Each row gives substitution energy, change in volume per atom and distance to the site's neighbours for one of 14 point defects in crystals that contain silicon. The numbers were calculated with SevenNet-0, using SevenNet 0.13.0.

| crystal | crystal structure | defect | substitution energy (eV) | change in volume (%) | mean distance to neighbours (Å) |
|---|---|---|---|---|---|
| Si3C | P3m1 | B-doped, cell of 36 atoms | -0.960 | -1.919 | 1.65 |
| Si3N4 | P31c | Ge-doped, cell of 28 atoms | 2.511 | 1.488 | 1.84 |
| Si3C2 | R-3m | N-doped, cell of 40 atoms | -1.005 | -0.702 | 1.88 |
| In2SiGeO7 | Cm | H-doped, cell of 33 atoms | 3.555 | 1.369 | 1.91 |
| Si7C | R3 | Sb-doped, cell of 32 atoms | 1.018 | 3.248 | 2.20 |
| Si3Ge2SnC2 | P3m1 | Al-doped, cell of 32 atoms | -0.753 | 1.054 | 2.28 |
| NiSi2 | I4/mmm | Mn-doped, −0.75% biaxial strain in the (001) plane, cell of 24 atoms | -0.042 | -0.233 | 2.33 |
| Co2NiSi6 | P-3m1 | Ga-doped, cell of 36 atoms | 0.124 | 0.341 | 2.38 |
| SiGe3 | P3m1 | Al-doped, cell of 36 atoms | 0.243 | 0.420 | 2.49 |
| CoIrSi4 | P4/mmm | Pt-doped, cell of 24 atoms | 0.004 | 0.263 | 2.52 |
| Si2Ge | Pm | Sb-doped, cell of 24 atoms | 0.388 | 2.217 | 2.59 |
| LaRuSi | P4/nmm | As-doped, cell of 24 atoms | -0.377 | 0.431 | 2.60 |
| Ti2NbSi2 | P4/mbm | Sc-doped, cell of 30 atoms | 0.281 | 1.170 | 2.70 |
| SiGe4Sn5 | R3m | In-doped, cell of 30 atoms | 0.144 | -0.398 | 2.78 |

On the whole, the change in volume per atom is larger in crystals whose substitution energy is higher. Compare In-doped SiGe4Sn5 (substitution energy 0.144 eV, change in volume per atom -0.398 %) with Al-doped Si3Ge2SnC2 (substitution energy -0.753 eV, change in volume per atom 1.054 %). Here the crystal with the higher substitution energy has the smaller change in volume per atom.

The substitution energy ranges from -1.005 eV for N-doped Si3C2 to 3.555 eV for H-doped In2SiGeO7. The 4 crystals that contain carbon have a mean substitution energy of -0.425 eV. The others average 0.683 eV.

No charged defects are considered. Each energy is for atoms exchanged with the pure elements.